### Results on Drude plasma energy, Fermi velocity and product of resistivity and mean free path for crystals that contain phosphorus

Listed below are the Drude plasma energy, Fermi velocity and product of resistivity and mean free path of 8 crystals that contain phosphorus. All values are calculated, with r2SCAN as the method and the unnamed code as the program.

```
crystal	Drude plasma energy (eV)	mean Fermi velocity (×10⁵ m/s)	resistivity × mean free path (×10⁻¹⁶ Ω m²)
TaP2 (P6/mmm)	9.4	7.553	5.5
ScP2 (P6/mmm)	7.8	8.771	7.9
NbP (Cmcm)	4.8	4.809	12.0
AlP2 (P6/mmm)	11.2	12.655	5.6
InP (rock salt)	6.2	6.979	10.6
AlAsPN (Pmm2)	3.9	6.317	22.9
NbP2 (P6/mmm)	8.7	6.811	5.9
AlBPN (Pmm2)	5.7	8.485	14.7
```

Crystals with a higher Fermi velocity tend to have a higher Drude plasma energy as well, although the relation is not strict. This does not hold for AlBPN and NbP2. The Fermi velocity is 8.485 ×10⁵ m/s for AlBPN and 6.811 ×10⁵ m/s for NbP2, while the Drude plasma energy is 5.7 eV and 8.7 eV, so the Drude plasma energy of AlBPN is lower. The 3 crystals that contain aluminium have a mean Fermi velocity of 9.152 ×10⁵ m/s, compared with 6.985 ×10⁵ m/s for the others. Of the crystals in the table, AlP2 has the highest Fermi velocity, at 12.655 ×10⁵ m/s, and NbP the lowest, at 4.809 ×10⁵ m/s.